# Computed Young's modulus, Poisson's ratio, band gap and bulk modulus for a set of crystals of space group Pm-3m that contain fluorine

What follows is a table of 13 crystals of space group Pm-3m that contain fluorine together with their Young's modulus, Poisson's ratio, band gap and bulk modulus, each value calculated with PBEsol in VASP 6.6.1.

| crystal | Young's modulus (GPa) | Poisson's ratio | band gap (eV) | bulk modulus (GPa) |
|---|---|---|---|---|
| BaCd3F8 | 62.00 | 0.389 | 3.27 | 93 |
| Sn3PbF8 | 62.23 | 0.369 | 3.16 | 79 |
| Li3AgF4 | 56.40 | 0.362 | 0.75 | 68 |
| Ca3CdF8 | 102.03 | 0.316 | 4.99 | 93 |
| Cs3RbF4 | 30.29 | 0.309 | 5.24 | 26 |
| Cs3KF4 | 31.00 | 0.308 | 5.15 | 27 |
| K4Br3F | 23.16 | 0.271 | 4.22 | 17 |
| K4IF3 | 26.62 | 0.265 | 4.52 | 19 |
| Na4Br3F | 34.18 | 0.260 | 4.20 | 24 |
| Na4BrF3 | 50.76 | 0.247 | 5.00 | 33 |
| K3SeF | 39.16 | 0.241 | 2.28 | 25 |
| Cs4H3F | 21.16 | 0.235 | 1.97 | 13 |
| K4H3F | 31.27 | 0.219 | 3.25 | 19 |

No clear connection between the Young's modulus and the band gap can be seen in these results. Looking at the band gap column, Cs3RbF4 stands at the top with 5.24 eV, whereas Li3AgF4, at 0.75 eV, has the smallest band gap of the table.